# Crystals of space group R3m: lattice parameter a, maximum zone-centre phonon frequency without LO shift, estimated Vickers hardness and density

This table covers 13 crystals of space group R3m. It shows lattice parameter a, maximum zone-centre phonon frequency without LO shift, estimated Vickers hardness and density. Each value is a PBE result from CP2K 2026.2.

\begin{tabular}{lrrrr}
\hline
crystal & a (Å) & max. phonon at Γ, no LO shift (cm⁻¹) & estimated Vickers hardness (GPa) & density (g/cm³) \\
\hline
GaInSbAs & 4.39 & 231.3 & 3.98 & 5.227 \\
In2AsP & 4.31 & 289.2 & 4.13 & 4.932 \\
InAlSb2 & 4.56 & 299.0 & 3.61 & 4.773 \\
AlIn3Sb2P2 & 4.38 & 322.7 & 3.51 & 4.693 \\
Ga2AsP & 3.99 & 336.8 & 6.96 & 4.536 \\
Al4Sb3As & 4.33 & 347.2 & 4.77 & 3.976 \\
SiGe7Sn2 & 4.20 & 361.1 & 5.47 & 4.926 \\
SiGe9 & 4.06 & 372.3 & 6.79 & 4.769 \\
Al4AsP3 & 3.94 & 451.7 & 6.98 & 2.655 \\
Ge3C & 3.68 & 591.9 & 7.94 & 5.291 \\
InBSbP & 3.97 & 669.3 & 6.67 & 5.120 \\
InBP2 & 3.69 & 712.6 & 6.41 & 4.178 \\
B2PN & 2.92 & 974.9 & 28.21 & 3.116 \\
\hline
\end{tabular}

Estimated Vickers hardness and lattice parameter a tend to move in opposite directions. Where the estimated Vickers hardness is higher, the lattice parameter a is mostly smaller. Take Ga2AsP and InBP2. Ga2AsP has the higher estimated Vickers hardness, 6.96 GPa against 6.41 GPa. But its lattice parameter a is larger, 3.99 Å against 3.69 Å. Of the crystals listed, 3 contain boron. On average their estimated Vickers hardness is 13.76 GPa, against 5.41 GPa for the rest. At the top of the range is B2PN, with the highest estimated Vickers hardness: 28.21 GPa. At the bottom is AlIn3Sb2P2, with 3.51 GPa.